Table of net spin moments per atom for crystals of space group P1

The table lists the net spin moments per atom of 13 crystals of space group P1, calculated with r2SCAN in VASP. The structures were relaxed beforehand with PBE+U. Mean atomic mass comes from the formula, not from the calculations.

\begin{tabular}{lrr}
\hline
crystal & net moment per atom (μB) & mean atomic mass (u) \\
\hline
LiTi2Fe6O13 & 0.864 & 29 \\
SrMn2Ge2O8 & 0.615 & 36 \\
K3Mn2F9 & 0.571 & 28 \\
V4Zn2O9 & 0.400 & 32 \\
InFeMo2O8 & 0.337 & 41 \\
YFeGeO5 & 0.208 & 37 \\
Cr5Ag2Ge4O14 & 0.160 & 40 \\
Na8VO6 & 0.067 & 22 \\
VAg3IrO5 & 0.039 & 65 \\
BaVI6O18 & 0.038 & 48 \\
FeHg3O3F3 & 0.000 & 76 \\
LuScFe2O6 & 0.000 & 43 \\
Sr2Sc2FeO6 & 0.000 & 38 \\
\hline
\end{tabular}

Where the net spin moment per atom is larger, the mean atomic mass is mostly lower. Compare SrMn2Ge2O8 and Na8VO6: the net spin moment per atom is 0.615 μB against 0.067 μB, the mean atomic mass 36 u against 22 u, so SrMn2Ge2O8 combines a larger net spin moment per atom with a mean atomic mass that is higher.